## Gap between filled and empty levels and distance to the site's neighbours of antimony-doped crystals that contain arsenic

This section looks at 10 antimony-doped crystals that contain arsenic. For each of them, the gap between filled and empty levels and distance to the site's neighbours were calculated with PBEsol, using VASP.

```
crystal,crystal structure,defect,gap between filled and empty levels (eV),mean distance to neighbours (Å)
MgSnAs2,I-42d,"Sb-doped, cell of 32 atoms",0.00,2.7403
RbZn4As3,P4/mmm,"Sb-doped, cell of 32 atoms",0.00,2.7392
Ga2AsN,P-4m2,"Sb-doped, cell of 32 atoms",0.00,2.6328
GaIn2As3,P3m1,"Sb-doped, cell of 36 atoms",0.00,2.7647
ZnSiAs2,I-42d,"Sb-doped, cell of 32 atoms",0.00,2.6706
Al2Ga5As6P,R3m,"Sb-doped, cell of 42 atoms",0.58,2.5836
Ga4As3P,P-43m,"Sb-doped, cell of 32 atoms",0.59,2.5975
Ga2AsP,R3m,"Sb-doped, cell of 28 atoms",0.72,2.5712
Ag3AsS3,R3c,"Sb-doped, cell of 28 atoms",0.75,2.4907
Al5AsP4,I-4m2,"Sb-doped, cell of 30 atoms",1.26,2.5954
```

For the crystals that contain phosphorus, 4 in total, the mean gap between filled and empty levels is 0.79 eV. For the rest it is 0.12 eV. In most cases, a crystal with a larger gap between filled and empty levels has a smaller distance to the site's neighbours. Sb-doped Al5AsP4 departs from this tendency: its gap between filled and empty levels is larger than that of Sb-doped Ga2AsP (1.26 eV against 0.72 eV), yet its distance to the site's neighbours is larger (2.5954 Å against 2.5712 Å).